**Overview of the calculated band gaps of crystals that contain tin**

Calculations with WC, carried out in SIESTA, provided the band gaps of the 13 crystals that contain tin given in the table. Structural relaxation was carried out with r2SCAN before the calculations reported here. The mean atomic mass is given for reference and is derived from the chemical formula alone.

| crystal | band gap (eV) | mean atomic mass (u) |
|---|---|---|
| Ba2TiSnO6 (Fm-3m) | 2.78 | 53.7 |
| Zr3SnO8 (C2/m) | 2.35 | 43.4 |
| Ba2TiSnO6 (P4/mmm) | 2.25 | 53.7 |
| Ti3SnO8 (C2/m) | 1.53 | 32.5 |
| Ge2SnN4 (P2_1/m) | 1.15 | 45.7 |
| BaAg2SnS4 (I222) | 0.46 | 75.0 |
| Sn2Te5 (C2/m) | 0.39 | 125.1 |
| Sr2Sn (Pnma) | 0.29 | 98.0 |
| Sn9Pb3O16 (C222) | 0.16 | 69.5 |
| CdAg2SnSe2S2 (Fmm2) | 0.00 | 83.6 |
| InAu9Sn2 (P2) | 0.00 | 177.1 |
| CdHg2SnTe4 (Pmmm) | 0.00 | 142.8 |
| Ba3Nb2SnO9 (P-3m1) | 0.00 | 57.4 |

A mean band gap of 2.19 eV is obtained for the 3 crystals that contain titanium, compared with 0.48 eV for the rest. Where the mean atomic mass is higher, the band gap is mostly smaller.

Counter to this tendency, the band gap of Sn2Te5 (0.39 eV) is larger than that of Ba3Nb2SnO9 (0.00 eV), even though the mean atomic mass of Sn2Te5 is higher (125.1 u vs 57.4 u). Ba2TiSnO6 (Fm-3m) and Ti3SnO8 constitute a further exception. The mean atomic mass of Ba2TiSnO6 (Fm-3m) (53.7 u) is higher than that of Ti3SnO8 (32.5 u), but its band gap (2.78 eV) is larger than that of Ti3SnO8 (1.53 eV). It is known that WC usually gives band gaps smaller than those measured.